Calculated mean nearest-neighbour distance, density, degree of spin polarisation near the Fermi level and net spin moment per atom for crystals that contain iridium

Here we look at 9 crystals that contain iridium. Their mean nearest-neighbour distance, density, degree of spin polarisation near the Fermi level and net spin moment per atom were calculated with PBEsol in Quantum ESPRESSO and are given in the table.

```
crystal             mean nearest-neighbour distance (Å)  density (g/cm³)  degree of spin polarisation (%)  net moment per atom (μB)
Co3Ir (R-3m)                                      2.473           13.123                               38                       1.4
MnFeNi5Ir (Pmm2)                                  2.473           11.041                                7                       1.1
Mn2Au3Ir3 (P-4m2)                                 2.716           17.878                               41                       0.9
Ba2SrIrO6 (Fm-3m)                                 2.184            6.972                               31                       0.3
Ni2Cu2Ir (I4/mmm)                                 2.474           12.460                               49                       0.2
Co2IrMo (P4/mmm)                                  2.578           13.772                               10                       0.2
Ti4FeCuIr2 (R-3m)                                 2.596           10.329                               30                       0.1
Al3CoNiIr (P3m1)                                  2.485            8.833                                2                       0.0
SrCaScIrO6 (F-43m)                                2.115            6.180                                2                       0.0
```

Of the crystals in the table, Mn2Au3Ir3 has the highest density, at 17.878 g/cm³, and SrCaScIrO6 has the lowest density, at 6.180 g/cm³. Crystals with a higher density mostly have a larger mean nearest-neighbour distance as well.

The tendency does not hold everywhere. Compare Co3Ir and Ti4FeCuIr2: the density is 13.123 g/cm³ for Co3Ir and 10.329 g/cm³ for Ti4FeCuIr2, while the mean nearest-neighbour distance is 2.473 Å for Co3Ir and 2.596 Å for Ti4FeCuIr2, so the mean nearest-neighbour distance of Co3Ir is smaller. Likewise, MnFeNi5Ir has a higher density than Al3CoNiIr (11.041 g/cm³ and 8.833 g/cm³, respectively), while its mean nearest-neighbour distance is smaller (2.473 Å against 2.485 Å).